On the elastic constant C12, Poisson's ratio, minimum optical phonon frequency and maximum zone-centre phonon frequency without LO shift of crystals of space group P3m1 that contain nickel

Calculations with EAM in LAMMPS yield the elastic constant C12, Poisson's ratio, minimum optical phonon frequency and maximum zone-centre phonon frequency without LO shift of 8 crystals of space group P3m1 that contain nickel, which the table collects.

| crystal | C12 (GPa) | Poisson's ratio | min. optical phonon at Γ (cm⁻¹) | max. phonon at Γ, no LO shift (cm⁻¹) |
|---|---|---|---|---|
| FeNiPt2 | 191.8 | 0.38 | 61 | 293 |
| Ni3CuAg2 | 102.5 | 0.37 | 21 | 279 |
| NiPdPt | 181.0 | 0.37 | 72 | 240 |
| Co5Ni2Pt3 | 164.8 | 0.36 | 34 | 311 |
| NiPd | 121.9 | 0.35 | 49 | 271 |
| Co10NiAg | 143.8 | 0.35 | 32 | 317 |
| FeCo4Ni | 155.3 | 0.34 | 63 | 312 |
| Co10NiCu | 151.1 | 0.33 | 35 | 318 |

The highest Poisson's ratio in the table belongs to FeNiPt2, the lowest Poisson's ratio to Co10NiCu. On the whole, a higher Poisson's ratio goes with a lower maximum zone-centre phonon frequency without LO shift.

Compare FeNiPt2 and NiPd: the first has the higher Poisson's ratio, 0.38 against 0.35, but its maximum zone-centre phonon frequency without LO shift is higher, 293 cm⁻¹ against 271 cm⁻¹. Averaged over the 4 crystals that contain cobalt, the Poisson's ratio is 0.34. Over the remaining crystals it is 0.37.